The table below gathers 11 point defects in crystals that contain indium and gives their gap between filled and empty levels and maximum atomic spin moment, all calculated with HSE06@PBE in GPAW. These calculations started from structures already relaxed with PBEsol.

| crystal | crystal structure | defect | gap between filled and empty levels (eV) | max. spin moment of an atom (μB) |
|---|---|---|---|---|
| GaInN2 | Pmc2_1 | Ga vacancy, cell of 31 atoms | 0.475 | 0.233 |
| Ga2InN3 | I-4m2 | Ga vacancy, +2% biaxial strain in the (001) plane, cell of 29 atoms | 0.485 | 0.241 |
| InBiS3 | – | Ge-doped, sheet, cell of 35 atoms | 0.782 | 0.149 |
| Rb3InS3 | C2/m | In vacancy, cell of 27 atoms | 1.012 | 0.209 |
| Sr2In2O5 | Ima2 | 5% P | 1.260 | 0.234 |
| Zn2Al3InO8 | Cm | N-doped, cell of 28 atoms | 1.278 | 0.219 |
| In2S3 | Cc | 25% Mg | 1.288 | 0.297 |
| MgAlInO4 | R3m | Au-doped, cell of 28 atoms | 1.626 | 0.469 |
| LiInO2 | R-3m | N-doped, cell of 28 atoms | 1.792 | 0.245 |
| Al3InO6 | R3 | 8.33% N | 1.806 | 0.264 |
| In2Si2O7 | C2/m | 4.76% N | 2.453 | 0.265 |

As a rule, crystals with a larger gap between filled and empty levels here also have a larger maximum atomic spin moment, though the pattern is not without exceptions. The comparison between N-doped Zn2Al3InO8 and the Ga vacancy in Ga2InN3 breaks the pattern. The gap between filled and empty levels is 1.278 eV for N-doped Zn2Al3InO8 and 0.485 eV for the Ga vacancy in Ga2InN3, but the maximum atomic spin moment of N-doped Zn2Al3InO8, 0.219 μB, is smaller than the 0.241 μB found for the Ga vacancy in Ga2InN3. Among the 3 entries that contain aluminium, the mean maximum atomic spin moment is 0.317 μB, while for the others it is 0.234 μB.